Computed values of volume per atom and density across crystals that contain antimony

Calculations with PBE in VASP 6.6.1 were carried out for 16 crystals that contain antimony. The table gives the resulting volume per atom and density. The column for mean atomic mass is computed from the formula of each crystal and is independent of the method used.

| crystal | structure | volume per atom (Å³) | density (g/cm³) | mean atomic mass (u) |
|---|---|---|---|---|
| Al4B3Sb | P-62m | 22.66 | 2.40 | 32.76 |
| Na3FeSb | Pm-3m | 40.62 | 2.02 | 49.31 |
| Al3BSb2 | I-4m2 | 23.69 | 3.92 | 55.88 |
| AlInSbN2 | P3m1 | 16.67 | 5.81 | 58.32 |
| Ge2SbO | P6_3/mmc | 19.07 | 6.16 | 70.75 |
| Zr2SbH | P-6m2 | 17.74 | 7.14 | 76.30 |
| BiSbS4 | R-3m | 24.37 | 5.21 | 76.50 |
| Zr3SbH | Pm-3m | 17.81 | 7.39 | 79.29 |
| AlGa3Sb2 | P-4m2 | 24.82 | 5.35 | 79.95 |
| AlGa3Sb4 | P-43m | 30.08 | 4.99 | 90.40 |
| GaSb | I-4m2 | 24.19 | 6.57 | 95.74 |
| BiSb2O2 | I4/mmm | 20.10 | 8.01 | 96.90 |
| Rb2NbSb2 | I4/mmm | 36.12 | 4.66 | 101.47 |
| ScSbTe4 | F-43m | 29.34 | 6.39 | 112.85 |
| PtSb2 | CdI2 type | 24.76 | 9.80 | 146.20 |
| ReSb | NiAs type | 20.67 | 12.37 | 153.99 |

Of the crystals in the table, ReSb has the highest density at 12.37 g/cm³, and Na3FeSb the lowest at 2.02 g/cm³. In general, the mean atomic mass is higher where the density is higher, with some exceptions. Not every pair follows the trend, however. Zr2SbH has a higher density than Rb2NbSb2, with 7.14 g/cm³ compared with 4.66 g/cm³, but its mean atomic mass of 76.30 u is lower than the 101.47 u of Rb2NbSb2. The lower density of Rb2NbSb2 compared with Zr2SbH, despite its heavier atoms, follows from its volume per atom of 36.12 Å³, which exceeds the 17.74 Å³ of Zr2SbH. Another exception is found for Ge2SbO and AlGa3Sb4. Although Ge2SbO has the higher density, at 6.16 g/cm³ against 4.99 g/cm³, its mean atomic mass of 70.75 u is lower than the 90.40 u obtained for AlGa3Sb4. That AlGa3Sb4 is less dense than Ge2SbO while having heavier atoms is explained by the space these atoms take up. The volume per atom is 30.08 Å³, compared with 19.07 Å³ for Ge2SbO.